### Computed maximum atomic spin moment and work function for a set of films with (100) faces

For 9 films with (100) faces, the maximum atomic spin moment and work function were calculated with PBE using VASP, and the results are given below.

| crystal | crystal structure | film | max. spin moment of an atom (μB) | work function (eV) |
|---|---|---|---|---|
| GdPdRuSi2(100) | I-4m2 | 6.1 Å | 6.8 | 4.1 |
| CrCuF4(100) | Cmmm | 13.5 Å | 3.4 | 5.6 |
| KMnP(100) | P4/nmm | 9.5 Å | 2.8 | 2.9 |
| Co2Cu(100) | I4/mmm | 3.8 Å | 1.9 | 4.2 |
| Co2Si(100) | Pnma | 4.9 Å | 1.5 | 4.6 |
| CeCuAgGe2(100) | I-4m2 | 4.2 Å | 0.8 | 3.8 |
| YTiO3(100) | Pnma | 11.4 Å | 0.7 | 3.2 |
| Ni3Cu(100) | I4/mmm | 3.5 Å | 0.7 | 4.9 |
| TiAl2Ni(100) | I4/mmm | 6.5 Å | 0.6 | 4.2 |

From these values, no systematic dependence of the work function on the maximum atomic spin moment can be identified. Among the listed crystals, the maximum atomic spin moment of GdPdRuSi2(100) is largest and that of TiAl2Ni(100) is smallest, with 6.8 μB and 0.6 μB respectively.